Crystals that contain indium and their density and volume per atom

The calculations cover 21 crystals that contain indium. They were run with MACE-MPA-0+D3(BJ) in MACE. The table collects the resulting density and volume per atom. Mean atomic mass needs no calculation of the crystal. The formula fixes it.

```
crystal	mean atomic mass (u)	density (g/cm³)	volume per atom (Å³)
Ga3In5Te8 (P3m1)	112.8	5.704	32.8
InAlSb2 (F-43m)	96.3	5.055	31.6
AlInBiAs (Pmm2)	106.4	5.917	29.9
In4SeS3 (P-3m1)	79.3	4.709	28.0
InS (P-6m2)	73.4	4.520	27.0
In2CuAgSe4 (I-4)	89.6	5.714	26.0
GaInSeS (P-6m2)	73.9	4.722	26.0
Ga3InTeS3 (P3m1)	68.5	4.503	25.2
GaIn3AsP3 (Ima2)	72.8	4.818	25.1
Ga2InAs3 (C222_1)	79.8	5.348	24.8
GaIn3P4 (Amm2)	67.3	4.552	24.5
InCuSe2 (P-4m2)	84.1	5.729	24.4
AlIn3P4 (Amm2)	61.9	4.220	24.4
GaInS2 (P3m1)	62.2	4.264	24.2
Ga2InAs2P (Imm2)	72.5	5.049	23.8
Al4GaIn5P10 (Pm)	53.1	3.844	22.9
K2InAgF6 (Fm-3m)	41.5	3.806	18.1
AlInO2 (I4mm)	43.4	4.741	15.2
InAgO2 (R-3m)	63.7	6.982	15.1
ScInCu2O4 (P-31m)	43.9	5.410	13.5
YAlIn2O6 (R3)	44.2	6.013	12.2
```

The range of the volume per atom runs from 12.2 Å³ for YAlIn2O6 to 32.8 Å³ for Ga3In5Te8. The mean atomic mass and the volume per atom tend to go together. A higher mean atomic mass mostly comes with a larger volume per atom. One exception is InCuSe2 against Ga3InTeS3. InCuSe2 has the higher mean atomic mass (84.1 u against 68.5 u). Yet its volume per atom is smaller: 24.4 Å³ against 25.2 Å³. We see the same break with Ga2InAs3 and InS. For Ga2InAs3, the mean atomic mass is 79.8 u. For InS, it is 73.4 u. So Ga2InAs3 has the higher mean atomic mass of the two. Still, its volume per atom is smaller: 24.8 Å³ for Ga2InAs3 and 27.0 Å³ for InS. The mean volume per atom is 14.0 Å³ for the 4 crystals that contain oxygen. It is 25.8 Å³ for the others.